We calculated minimum optical phonon frequencies for 21 crystals of space group Amm2 that contain nitrogen with MACE-MPA-0, running MACE 0.3.16. The values follow. Unlike the other columns, mean atomic mass is taken from the formula, not calculated.

| crystal | mean atomic mass (u) | min. optical phonon at Γ (cm⁻¹) |
|---|---|---|
| Al2B2PN3 | 19 | −124.8 |
| ScGaB2N4 | 24 | 144.0 |
| Ti3VCN3 | 31 | 153.4 |
| Ti4V4CN7 | 32 | 75.1 |
| V3CN2 | 32 | 32.9 |
| YScAlN3 | 34 | −275.2 |
| Zr3VCN3 | 47 | 87.4 |
| TaCr2CN2 | 54 | 115.7 |
| Ga3InAsN3 | 55 | 74.6 |
| PbPN3 | 56 | −91.9 |
| TaNb4N5 | 62 | 87.5 |
| TaVN2 | 65 | 92.2 |
| Zr2HfTiN2 | 73 | 31.0 |
| Hf3VCN3 | 80 | 91.4 |
| Ta5Mo3N8 | 82 | −62.9 |
| ZrVW2N2 | 90 | −75.9 |
| Hf2Ta3N5 | 97 | 63.8 |
| Ta6CN5 | 97 | 45.3 |
| TaW2CN2 | 98 | 107.5 |
| Sr4Bi2PN | 102 | −95.3 |
| Hf3NbN2 | 109 | 22.1 |

Of all entries, Ti3VCN3 has the highest minimum optical phonon frequency (153.4 cm⁻¹) and YScAlN3 the lowest (−275.2 cm⁻¹). No clear link between minimum optical phonon frequency and mean atomic mass appears here.

The table lists some phonon frequencies as negative. These are imaginary frequencies and show that this form of the structure is not stable. Whether every crystal here can actually be made is not shown by calculations of this kind. Some exist only on paper.